The 9 crystals of space group P-43m in the table are listed with their lattice parameter a and minimum direct gap. These were obtained from calculations with revPBE in SIESTA 5.4.2. The mean atomic mass is not a calculated result. It follows from the formula.

```
crystal,a (Å),mean atomic mass (u),minimum direct gap (eV)
GaAl3N4,4.4565,25.84,3.386
Sc3GaN4,4.8456,32.58,1.964
Y3AlN4,5.0869,43.72,0.736
Y3GaN4,5.1430,49.06,0.480
AlIn3N4,4.9268,53.43,0.491
Hf3SiO8,5.0554,57.63,4.228
Hf3TiO8,5.1116,59.28,3.379
ZrHf3O8,5.1512,62.89,4.351
Hf3SnO8,5.1727,65.18,3.566
```

In the table, Hf3SnO8 has the largest lattice parameter a, at 5.1727 Å, and GaAl3N4 has the smallest lattice parameter a, at 4.4565 Å. Crystals with a higher mean atomic mass mostly have a larger lattice parameter a as well. An exception: AlIn3N4, with a higher mean atomic mass than Y3AlN4 (53.43 u against 43.72 u), has a lattice parameter a of 4.9268 Å, which is smaller than the 5.0869 Å of Y3AlN4. The same deviation also occurs for Hf3SiO8 and Y3GaN4. With 57.63 u, Hf3SiO8 has the higher mean atomic mass of the two (Y3GaN4: 49.06 u), yet its lattice parameter a of 5.0554 Å is smaller than the 5.1430 Å of Y3GaN4. Mean lattice parameter a: 4.8150 Å for the 3 crystals that contain gallium, 5.0841 Å for the rest.